## Calculated minimum direct gaps for crystals that contain arsenic

For this table we calculated the minimum direct gaps of 10 crystals that contain arsenic, using PBE as implemented in GPAW with local orbitals. Structure relaxation was done in an earlier step, using PBEsol. The mean atomic mass column needs no calculation of its own, since the formula fixes it.

```
crystal,mean atomic mass (u),minimum direct gap (eV)
Ga3As2P (Imm2),65,0.97
Al2BAs3 (Imm2),48,1.03
Ga2AsP (R3m),61,1.07
Al2InAs3 (Imm2),66,1.12
Al3SbAs2 (Imm2),59,1.12
AlGa3AsP3 (R3m),50,1.35
CaBe2As2 (P-3m1),42,1.36
Al2GaAs3 (Imm2),58,1.45
LiBeAs (P4/nmm),30,1.46
TaPb2AsO6 (Amm2),77,1.49
```

For these crystals, minimum direct gap and mean atomic mass vary largely independently of each other. Al2GaAs3 and LiBeAs have nearly the same minimum direct gap (1.45 eV and 1.46 eV), but their mean atomic masses clearly differ: 58 u against 30 u.